The table below lists the minimum direct gap, ionisation energy and surface energy of 16 films that contain gallium, all calculated with PBEsol in VASP 6.6.1.

| crystal | crystal structure | film | minimum direct gap (eV) | ionisation energy (eV) | surface energy (J/m²) |
|---|---|---|---|---|---|
| ScAl2GaO6(10-10) | P-3m1 | 10.9 Å | 2.43 | 6.096 | 1.3 |
| AlGaB2N4(11-20) | P3m1 | 7.2 Å | 2.19 | 5.138 | 0.9 |
| Al2GaIn2P5(010) | Cm | 4.0 Å | 2.06 | 5.695 | 0.7 |
| GaCuS2(11-20) | P3m1 | 3.7 Å | 2.03 | 5.529 | 0.3 |
| GaP(110) | zinc blende | 3.8 Å | 2.00 | 5.572 | 0.7 |
| GaAlAs2(11-20) | R3m | 4.0 Å | 1.81 | 5.442 | 0.6 |
| GaIn2As3(11-20) | P3m1 | 4.2 Å | 1.69 | 5.174 | 0.5 |
| Ga3AlAs4(11-20) | P3m1 | 8.0 Å | 1.61 | 5.287 | 0.6 |
| GaInS3(10-10) | R32 | 7.4 Å | 1.46 | 6.273 | 0.1 |
| Ga5As2P3(100) | C2 | 13.1 Å | 1.03 | 4.946 | 1.1 |
| GaCuSe2(110) | I-42d | 9.9 Å | 1.02 | 5.194 | 0.4 |
| GaIn4As4P(100) | I-4m2 | 8.4 Å | 0.88 | 4.934 | 0.6 |
| GaIn2As2P(010) | Cm | 6.2 Å | 0.85 | 5.056 | 0.7 |
| AlGaSbAs(11-20) | R3m | 12.6 Å | 0.61 | 4.822 | 0.6 |
| GaCuO2(100) | Pna2_1 | 10.7 Å | 0.37 | 5.050 | 0.8 |
| GaIn2Sb3(010) | Imm2 | 13.5 Å | 0.34 | 4.451 | 0.5 |

Of all the crystals in the table, ScAl2GaO6(10-10) has the largest minimum direct gap at 2.43 eV, while GaIn2Sb3(010) has the smallest minimum direct gap at 0.34 eV. A higher ionisation energy mostly goes with a larger minimum direct gap here, although the trend is not strict. Not all crystals follow this pattern. The ionisation energy is higher for GaInS3(10-10) (6.273 eV) than for AlGaB2N4(11-20) (5.138 eV), whereas the minimum direct gap of GaInS3(10-10) (1.46 eV) is smaller than that of AlGaB2N4(11-20) (2.19 eV). With ionisation energy values of 5.138 eV and 5.194 eV, AlGaB2N4(11-20) and GaCuSe2(110) are hard to tell apart, but their minimum direct gap of 2.19 eV and 1.02 eV sets them clearly apart. The 6 crystals that contain aluminium have a mean minimum direct gap of 1.79 eV. The others average 1.17 eV.